The table lists 16 crystals of three elements together with their minimum direct gaps, as calculated with revPBE in VASP. For the geometry, we relied on structures relaxed earlier with PBE. The mean atomic mass is given by the formula of each crystal and is not an output of the calculations.

| crystal | structure | mean atomic mass (u) | minimum direct gap (eV) |
|---|---|---|---|
| Sc2GaH9 | P-3m1 | 14 | 2.5 |
| Li7InO4 | C2/m | 19 | 1.3 |
| Al5AsP4 | I-4 | 33 | 2.0 |
| LuSc3O6 | R3 | 41 | 4.5 |
| YGaO3 | R-3c | 41 | 3.8 |
| ZrTiS4 | P4/nbm | 45 | 0.4 |
| ZrTiS4 | P2_12_12 | 45 | 0.6 |
| Ga2CS | P3m1 | 46 | 1.1 |
| LaGaO3 | R-3c | 51 | 3.5 |
| InCu7O4 | C2/m | 52 | 0.7 |
| GaBiO3 | R-3c | 65 | 2.5 |
| Cs2SnCl6 | Fm-3m | 66 | 2.7 |
| PdPBr | P2_12_12_1 | 72 | 0.3 |
| Na3AuBr4 | I4/mmm | 73 | 2.0 |
| Cs2BrCl | R-3m | 95 | 4.7 |
| Cs2IBr | R-3m | 118 | 4.1 |

The minimum direct gap ranges from 0.3 eV for PdPBr up to 4.7 eV for Cs2BrCl. We see no clear relation between the mean atomic mass and the minimum direct gap in this table.